## Films with (11-20) faces: ionisation energy, minimum direct gap and electron affinity

Below are ionisation energy, minimum direct gap and electron affinity of 16 films with (11-20) faces. None of the values is measured. They were computed in VASP with PBE. Before these calculations, each structure was relaxed with PBEsol.

| crystal | crystal structure | film | ionisation energy (eV) | minimum direct gap (eV) | electron affinity (eV) |
|---|---|---|---|---|---|
| Si2GeC(11-20) | P3m1 | 6.9 Å | 4.6 | 0.15 | 4.43 |
| HgTe(11-20) | wurtzite | 11.5 Å | 4.9 | 0.63 | 4.30 |
| Cd2HgTe2Se(11-20) | P3m1 | 9.0 Å | 5.2 | 1.08 | 4.14 |
| MgGaInO4(11-20) | R3m | 8.4 Å | 6.0 | 1.84 | 4.12 |
| GeTe(11-20) | R3m | 12.5 Å | 4.6 | 0.65 | 4.05 |
| NaBiS2(11-20) | R-3m | 6.0 Å | 4.5 | 0.52 | 3.94 |
| GaInSb2(11-20) | R3m | 8.9 Å | 4.5 | 0.90 | 3.89 |
| AgBiS2(11-20) | R-3m | 4.0 Å | 4.7 | 1.42 | 3.35 |
| ZnTe(11-20) | wurtzite | 8.5 Å | 5.3 | 2.16 | 3.16 |
| SiGe2Sn(11-20) | R3m | 4.1 Å, H-capped | 4.9 | 2.01 | 3.08 |
| Al5Ga3B2N10(11-20) | – | 8 Å, B at the surface | 5.3 | 2.22 | 3.06 |
| Si3Sn(11-20) | R3m | 4.0 Å, H-capped | 5.1 | 2.04 | 3.01 |
| Ca2IN(11-20) | R-3m | 5.6 Å | 3.2 | 0.71 | 2.54 |
| MgO2(11-20) | R-3m | 7.9 Å | 4.5 | 2.33 | 2.22 |
| La2ScAlO6(11-20) | R-3 | 8.3 Å | 5.9 | 3.75 | 2.22 |
| La2O3(11-20) | P-3m1 | 3.9 Å | 4.0 | 3.03 | 1.34 |

The largest electron affinity belongs to Si2GeC(11-20), at 4.43 eV. The smallest belongs to La2O3(11-20), at 1.34 eV. Sorting by electron affinity roughly reverses the order by minimum direct gap. The crystals with a larger electron affinity mostly show a smaller minimum direct gap.

The trend fails for MgGaInO4(11-20) and Ca2IN(11-20). By electron affinity, MgGaInO4(11-20) is ahead: 4.12 eV against 2.54 eV. By minimum direct gap, the result is larger for MgGaInO4(11-20): 1.84 eV against 0.71 eV. The tendency also breaks for Cd2HgTe2Se(11-20) and NaBiS2(11-20). Cd2HgTe2Se(11-20) leads in electron affinity with 4.14 eV to 3.94 eV. Its minimum direct gap of 1.08 eV is nonetheless larger than the 0.52 eV found for NaBiS2(11-20). Mean electron affinity: 2.48 eV for the 4 crystals that contain oxygen, 3.58 eV for all others.